**Density and lattice parameter a computed for crystals of space group Fd-3m that contain tellurium**

The table lists the density and lattice parameter a of 7 crystals of space group Fd-3m that contain tellurium, as calculated with PBE in VASP. Values of the mean atomic mass derive from the formula rather than from the calculations.

| crystal | mean atomic mass (u) | density (g/cm³) | a (Å) |
|---|---|---|---|
| KTe2O6 | 43.4 | 4.487 | 10.493 |
| Co3Te4 | 98.2 | 7.748 | 10.562 |
| SnTe2 | 124.6 | 6.124 | 11.750 |
| RbTe2O6 | 48.5 | 4.983 | 10.520 |
| CsTe2O6 | 53.8 | 5.452 | 10.566 |
| NaTe2O6 | 41.6 | 4.345 | 10.459 |
| LiTe2O6 | 39.8 | 4.173 | 10.447 |

- The lattice parameter a ranges from 10.447 Å for LiTe2O6 to 11.750 Å for SnTe2.
- Where the lattice parameter a is larger, the mean atomic mass is usually higher too.
- This does not hold for CsTe2O6 and Co3Te4. The lattice parameter a of CsTe2O6 is larger, 10.566 Å against 10.562 Å, while its mean atomic mass is lower, 53.8 u against 98.2 u.
- Co3Te4 and CsTe2O6 have nearly the same lattice parameter a (10.562 Å and 10.566 Å), but their mean atomic mass differs clearly (98.2 u and 53.8 u).

Compared with measurement, volumes are usually slightly overestimated by PBE, and densities slightly underestimated.